Crystals of three elements: volume per atom and formation energy

I calculated the volume per atom and formation energy of 7 crystals of three elements with MACE-MPA-0, using MACE 0.3.16, and collected the results in the table below. The mean atomic mass is not a result of the calculations. It follows directly from each formula.

```
crystal          structure  volume per atom (Å³)  mean atomic mass (u)  formation energy (eV/atom)
PdPtSi                  Pm                  14.6                109.86                      −0.661
MgTlH3    cubic perovskite                  13.0                 46.34                       0.023
YAl3N4                  Cm                  12.5                 28.23                      −1.300
Mn2TeSe               P3m1                  29.6                 79.11                      −0.265
Na3SbS4            P-42_1c                  24.2                 39.87                      −0.780
Al2CdBi2              Cmmm                  27.6                116.87                       0.230
Hf2TiO6              P-3m1                  10.4                 55.65                      −3.411
```

I see a tendency for crystals with a higher formation energy to have a larger volume per atom too, with some exceptions. This does not hold for MgTlH3 and Na3SbS4: MgTlH3 has the higher formation energy of the two, 0.023 eV/atom against −0.780 eV/atom, and still the smaller volume per atom, 13.0 Å³ against 24.2 Å³. In this table Mn2TeSe reaches the largest volume per atom, 29.6 Å³, while Hf2TiO6 has the smallest volume per atom, 10.4 Å³.